The 7 point defects in crystals that contain carbon in the table below were calculated with PET-OMat-S in UPET, and for each we give the change in volume per atom and distance to the site's neighbours.

| crystal | crystal structure | defect | change in volume (%) | mean distance to neighbours (Å) |
|---|---|---|---|---|
| Ta2AlC | P6_3/mmc | Zn-doped, cell of 32 atoms | 0.0 | 2.99 |
| Hf2CN | R-3m | 25% Zr | 1.1 | 2.33 |
| Zr5C2N3 | R-3m | 20% Hf | -0.7 | 2.27 |
| HfTi3CN3 | R3m | Zr-doped, cell of 32 atoms | 0.2 | 2.24 |
| ZrHfC | Pmn2_1 | W-doped, cell of 24 atoms | -1.9 | 2.17 |
| ZrTiInC | P-6m2 | 12.5% V | -0.7 | 2.09 |
| SiC | P3m1 | 20% N | -1.8 | 1.88 |

As a rule, though not a strict one, the distance to the site's neighbours increases along with the change in volume per atom. One departure concerns Hf2CN with 25% Zr and Zn-doped Ta2AlC. With 1.1 %, Hf2CN with 25% Zr has a larger change in volume per atom than Zn-doped Ta2AlC with 0.0 %, but its distance to the site's neighbours is smaller: 2.33 Å compared with 2.99 Å.